Density and volume per atom for a set of crystals that contain magnesium

Here we list density and volume per atom for 15 crystals that contain magnesium. The calculations used LDA and were run in SIESTA 5.4.2. Unlike the other values, the mean atomic mass does not come from the calculations. It is fixed by the formula. The calculations cannot tell whether each crystal can be made. Some of them are known only from calculations.

```
crystal            density (g/cm³)  mean atomic mass (u)  volume per atom (Å³)
Mg3ZnO4 (Pmmm)               4.564                  25.3                   9.2
MgAlGaO4 (Imma)              4.461                  26.4                   9.8
MgZn2C3N6 (C2/m)             3.704                  22.9                  10.3
MgSiN2 (I-42d)               3.200                  20.1                  10.4
MgZn2O3 (Imm2)               4.895                  33.8                  11.5
Mg2ZrO4 (Imma)               4.167                  29.1                  11.6
BaMgO2 (P4/mmm)              4.955                  48.4                  16.2
Mg3CdS4 (Pm-3m)              3.659                  39.2                  17.8
Mg4Se3S (Pm-3m)              3.925                  45.8                  19.4
Ba2MgWS6 (Fm-3m)             5.108                  67.5                  21.9
MgZnBr3Cl (P-1)              4.250                  60.8                  23.8
MgSb2 (P2_1/m)               5.771                  89.3                  25.7
Mg4As2S (P3m1)               2.496                  39.9                  26.5
Mg2TeS (P3m1)                3.179                  52.1                  27.2
Mg5HgTe3S3 (P3m1)            4.004                  66.8                  27.7
```

Mg5HgTe3S3 has the largest volume per atom in the table, 27.7 Å³. Mg3ZnO4 has the smallest volume per atom, 9.2 Å³. As a rule of thumb, a higher mean atomic mass comes with a larger volume per atom in this table. Some crystals do not follow it. The trend does not hold for Ba2MgWS6 and Mg4As2S. Mean atomic mass: 67.5 u for Ba2MgWS6, 39.9 u for Mg4As2S. Volume per atom: 21.9 Å³ for Ba2MgWS6, 26.5 Å³ for Mg4As2S. So Ba2MgWS6 has the higher mean atomic mass, but its volume per atom is smaller. Compare Mg3CdS4 (mean atomic mass 39.2 u, volume per atom 17.8 Å³) with Mg4As2S (mean atomic mass 39.9 u, volume per atom 26.5 Å³). The mean atomic mass is close, the volume per atom is clearly different. 5 crystals in the table contain oxygen. Their mean volume per atom is 11.7 Å³, against 21.1 Å³ for the rest.